Calculated formation energy, mean nearest-neighbour distance and density of crystals that contain molybdenum

The table below gives the formation energy, mean nearest-neighbour distance and density of 10 crystals that contain molybdenum, as calculated with SevenNet-l3i5 in SevenNet 0.13.0. Unlike the other columns, the mean atomic mass follows from the formula and not from the calculations.

\begin{tabular}{lrrrrr}
\hline
crystal & structure & formation energy (eV/atom) & mean atomic mass (u) & mean nearest-neighbour distance (Å) & density (g/cm³) \\
\hline
RhMo2 & fluorite & 0.559 & 98 & 2.59 & 9.10 \\
FeMo & R-3m & 0.240 & 76 & 2.62 & 9.20 \\
ReMo & R-3m & 0.111 & 141 & 2.80 & 15.04 \\
WMo2 & C2/m & -0.036 & 125 & 2.74 & 12.96 \\
NbWMo & P3m1 & -0.105 & 124 & 2.77 & 12.38 \\
Ni2Mo & Immm & -0.108 & 71 & 2.56 & 9.51 \\
NbWMo & I4mm & -0.112 & 124 & 2.78 & 12.39 \\
Al4WMo & F222 & -0.189 & 65 & 2.66 & 6.91 \\
MoP2 & Pa-3 & -0.198 & 53 & 2.34 & 4.96 \\
NbCo2MoSi2 & Pmn2\_1 & -0.653 & 60 & 2.38 & 7.70 \\
\hline
\end{tabular}

- The formation energy is highest for RhMo2 (0.559 eV/atom) and lowest for NbCo2MoSi2 (−0.653 eV/atom).
- Where the formation energy is higher, the mean atomic mass is mostly higher too.
- An exception is seen with RhMo2 and WMo2: RhMo2 has the higher formation energy (0.559 eV/atom against −0.036 eV/atom), yet its mean atomic mass (98 u) is lower than that of WMo2 (125 u).
- Averaged over the 3 crystals that contain niobium, the formation energy comes to −0.290 eV/atom. The other crystals give a mean of 0.054 eV/atom.